For 6 films with (010) faces I calculated surface energy, net spin moment per atom and density of states near the Fermi level with PBE. The runs were done in VASP 6.6.1, and the results are in the table.

| crystal | crystal structure | film | surface energy (J/m²) | net moment per atom (μB) | DOS within 0.2 eV of the Fermi level (states/eV per atom) |
|---|---|---|---|---|---|
| Al6CoIr5(010) | Cmmm | 19.1 Å | 1.77 | 0.0 | 0.275 |
| ScMnAu4(010) | C2/m | 7.2 Å | 1.32 | 0.7 | 0.552 |
| FeNi(010) | Cmmm | 16.1 Å | 2.19 | 1.7 | 0.824 |
| MnIrSi(010) | Pnma | 3.9 Å | 2.08 | 1.4 | 0.837 |
| FeCo(010) | Cmmm | 10.1 Å | 2.25 | 2.2 | 0.911 |
| Ni2Pt(010) | P2_1/m | 5.3 Å | 2.07 | 0.6 | 1.921 |

Of all entries, FeCo(010) has the highest surface energy, at 2.25 J/m². ScMnAu4(010) has the lowest, at 1.32 J/m². Net spin moment per atom tends to follow surface energy: the entries with a higher surface energy mostly show a larger net spin moment per atom. Al6CoIr5(010) and ScMnAu4(010) do not fit the tendency. The surface energy of Al6CoIr5(010) is higher (1.77 J/m² against 1.32 J/m²), while its net spin moment per atom is smaller (0.0 μB against 0.7 μB).